**Results for lead-doped crystals, change in volume per atom, distance to the site's neighbours and maximum gap near the Fermi level**

The table below gives the change in volume per atom, distance to the site's neighbours and maximum gap near the Fermi level of 11 lead-doped crystals, all calculated with PBEsol in VASP 6.6.1.

| crystal | crystal structure | defect | change in volume (%) | mean distance to neighbours (Å) | max. gap near the Fermi level (eV) |
|---|---|---|---|---|---|
| Ag2BrCl | R-3m | Pb-doped, cell of 28 atoms | 3.44 | 2.9539 | 1.0 |
| Ba2TiMnO6 | Fm-3m | Pb-doped, cell of 40 atoms | -0.55 | 2.7512 | 0.9 |
| AlGa2P3 | P3m1 | Pb-doped, cell of 36 atoms | 2.43 | 2.6513 | 0.9 |
| AlGaInP3 | P3m1 | Pb-doped, cell of 24 atoms | 1.65 | 2.6461 | 0.4 |
| GaP | wurtzite | Pb-doped, cell of 36 atoms | 2.36 | 2.6308 | 0.5 |
| CdGeP2 | I-42d | Pb-doped, cell of 32 atoms | 2.31 | 2.5752 | 0.6 |
| VAg3O4 | C2/c | Pb-doped, cell of 32 atoms | 2.05 | 2.4822 | 0.3 |
| Li5NbO5 | C2/m | Pb-doped, cell of 33 atoms | 3.57 | 2.4369 | 3.0 |
| Al2O3 | R-3c | Pb-doped, cell of 40 atoms | 4.57 | 2.2453 | 2.9 |
| Al2SiO5 | P-1 | Pb-doped, cell of 32 atoms | 7.67 | 2.2360 | 2.8 |
| AlPO4 | C222_1 | Pb-doped, cell of 24 atoms | 6.23 | 2.2127 | 4.3 |

Crystals with a larger change in volume per atom mostly have a larger maximum gap near the Fermi level as well, though not without exceptions. Pb-doped GaP and Pb-doped Ba2TiMnO6 go against this. The change in volume per atom of Pb-doped GaP is larger (2.36 % against -0.55 %), but its maximum gap near the Fermi level is smaller (0.5 eV against 0.9 eV). Pb-doped Al2SiO5 is another exception. Its change in volume per atom is larger than that of Pb-doped Li5NbO5 (7.67 % against 3.57 %), yet its maximum gap near the Fermi level is smaller (2.8 eV against 3.0 eV). The change in volume per atom ranges from -0.55 % for Pb-doped Ba2TiMnO6 to 7.67 % for Pb-doped Al2SiO5. Split the table by whether the crystals contain aluminium: the 5 that do average 4.51 % in change in volume per atom, the others 2.20 %.